# Data for films with (110) faces: calculated work function and density of states near the Fermi level

The table below lists the work function and density of states near the Fermi level of 6 films with (110) faces. All values were calculated with rev-vdW-DF2 in CP2K. The crystal structures were relaxed beforehand with PBEsol, a different method from the one used for the values here.

| crystal | crystal structure | film | work function (eV) | DOS within 0.2 eV of the Fermi level (states/eV per atom) |
|---|---|---|---|---|
| Ti(110) | fcc | 8.6 Å | 3.370 | 1.51 |
| Zr4TaC5(110) | I4/mmm | 6.9 Å | 4.014 | 0.16 |
| TiWSi2Ge2(110) | F222 | 4.1 Å | 4.293 | 0.34 |
| LiGa4CdIr2(110) | – | 8 Å, Cd at the surface | 4.359 | 0.43 |
| ZnPdRuPb(110) | P4mm | 6.8 Å | 4.568 | 0.72 |
| WSiGe(110) | I4mm | 11.5 Å | 4.605 | 0.58 |

No clear connection between the work function and the density of states near the Fermi level can be seen in these data. Of the crystals listed, Ti(110) has the highest density of states near the Fermi level, at 1.51 states/eV per atom, and Zr4TaC5(110) has the lowest density of states near the Fermi level, at 0.16 states/eV per atom.